# Crystals that contain palladium: Debye temperature and maximum zone-centre phonon frequency without LO shift

Values of Debye temperature and maximum zone-centre phonon frequency without LO shift were computed with vdW-DF-cx in SIESTA for 7 crystals that contain palladium. They are listed below.

```
crystal      structure  elastic Debye temperature (K)  max. phonon at Γ, no LO shift (cm⁻¹)
AgAuPd2           C2/m                         260.49                                 207.7
ScPdAs    half-Heusler                         305.09                                 227.0
ScPdP     half-Heusler                         348.08                                 265.0
LiMgPdSn         F-43m                         320.29                                 353.7
LiZrAlPd         F-43m                         450.93                                 419.6
LiHfAlPd         F-43m                         384.61                                 426.9
LiTiAlPd         F-43m                         504.81                                 453.8
```

The maximum zone-centre phonon frequency without LO shift and the Debye temperature tend to increase together: crystals with a higher maximum zone-centre phonon frequency without LO shift mostly have a higher Debye temperature. The trend is broken by LiMgPdSn and ScPdP. With 353.7 cm⁻¹, LiMgPdSn has a higher maximum zone-centre phonon frequency without LO shift than ScPdP with 265.0 cm⁻¹, but the Debye temperature of LiMgPdSn (320.29 K) is lower than that of ScPdP (348.08 K).

The 4 crystals that contain lithium have a mean maximum zone-centre phonon frequency without LO shift of 413.5 cm⁻¹. For the others, the mean is 233.2 cm⁻¹. The maximum zone-centre phonon frequency without LO shift ranges from 207.7 cm⁻¹ for AgAuPd2 to 453.8 cm⁻¹ for LiTiAlPd.